# Shear modulus, bulk modulus, transverse speed of sound and volume per atom of crystals of space group I4_1md

The following shear modulus, bulk modulus, transverse speed of sound and volume per atom values were obtained from VASP calculations with r2SCAN. The set comprised 8 crystals of space group I4_1md.

```
crystal   shear modulus (GPa)  bulk modulus (GPa)  transverse speed of sound (km/s)  volume per atom (Å³)
IrRuO4                 105.86                 291                              3.37                 10.59
VS                     118.43                 177                              4.75                 13.16
Ga2TeSe2                18.37                  26                              1.95                 29.13
Ga2TeS2                 22.69                  30                              2.31                 25.97
TaAs                   102.22                 188                              2.89                 17.40
TaS                    101.61                 210                              2.97                 15.36
NbS                    102.26                 190                              3.92                 15.58
TiS                    109.00                 150                              4.94                 14.84
```

The shear modulus was highest for VS (118.43 GPa) and lowest for Ga2TeSe2 (18.37 GPa). A higher shear modulus mostly went together with a higher transverse speed of sound. Against the tendency, IrRuO4 shows a higher shear modulus than NbS (105.86 GPa vs. 102.26 GPa), while its transverse speed of sound is lower (3.37 km/s vs. 3.92 km/s). The shear modulus decreased at every step down the group: VS 118.43 GPa, NbS 102.26 GPa, TaS 101.61 GPa.